The following table reports calculated substitution energy and density of states near the Fermi level for 10 point defects in crystals that contain carbon, obtained with PBEsol in VASP 6.6.1.

| crystal | crystal structure | defect | substitution energy (eV) | DOS within 0.4 eV of the Fermi level (states/eV per atom) |
|---|---|---|---|---|
| ZrAlWC | P-6m2 | Ta-doped, cell of 32 atoms | 0.25 | 0.48 |
| TiWCS | P-6m2 | Ta-doped, cell of 32 atoms | -1.55 | 0.43 |
| Hf3Al2WC2 | P3m1 | B-doped, cell of 32 atoms | 0.23 | 0.35 |
| HfTiCO | R3m | Zr-doped, cell of 28 atoms | 0.00 | 0.35 |
| Ti4NbAl2C3 | R3m | B-doped, cell of 40 atoms | 0.85 | 0.35 |
| TiTaCN | R3m | S-doped, cell of 28 atoms | 2.42 | 0.34 |
| Ti3GeC2 | P6_3/mmc | Nb-doped, cell of 48 atoms | 0.33 | 0.31 |
| WMo3C4 | Imm2 | Ti-doped, cell of 32 atoms | 0.14 | 0.28 |
| Zr8C3N5 | Cm | B-doped, cell of 48 atoms | 0.93 | 0.28 |
| Si3Ge2SnC2 | Pmm2 | As-doped, +3% biaxial strain in the (001) plane, cell of 32 atoms | -0.15 | 0.24 |

No systematic correlation between the substitution energy and the density of states near the Fermi level is apparent in these data. With a density of states near the Fermi level of 0.48 states/eV per atom, Ta-doped ZrAlWC stands at the upper end of the range, while As-doped Si3Ge2SnC2, at 0.24 states/eV per atom, marks the lower end. Defect energies are reported for neutral defects, taking the pure elements as the source and sink of exchanged atoms.